Crystals that contain calcium: band gaps

Calculated values (PW91, FLEUR) of the band gaps for 14 crystals that contain calcium follow. Relaxation of the structures was done first, with PBEsol. Mean atomic mass comes from the formula alone, not from the calculations.

| crystal | mean atomic mass (u) | band gap (eV) |
|---|---|---|
| BaCaHf2O6 (Pm) | 63.0 | 3.574 |
| BaCaTi2O6 (Pm) | 36.9 | 2.167 |
| SrCaTi2O6 (P4/mmm) | 31.9 | 1.912 |
| Ca4Te3Se (Pm-3m) | 77.8 | 1.554 |
| CaY2Se4 (P2/m) | 76.3 | 1.078 |
| Ca3SbN (Pm-3m) | 51.2 | 0.391 |
| Ca6TeCN2 (P4/mmm) | 40.8 | 0.327 |
| Ca6P2TeC (P4/mmm) | 44.2 | 0.180 |
| CaTiCd4Sb4 (P2/m) | 102.5 | 0.000 |
| Ca2Si3Pb3 (P-4m2) | 98.3 | 0.000 |
| CaPd2Si2 (I4/mmm) | 61.8 | 0.000 |
| Ca2CuO3 (Immm) | 31.9 | 0.000 |
| Sr2CaPbO (P4/mmm) | 87.7 | 0.000 |
| Na4CaCS (P-6m2) | 25.2 | 0.000 |

For the 5 crystals that contain oxygen, the mean band gap is 1.531 eV, against 0.392 eV for the others. Knowing the band gap of a crystal in this table says little about its mean atomic mass. Measured band gaps are usually larger than those calculated with PW91.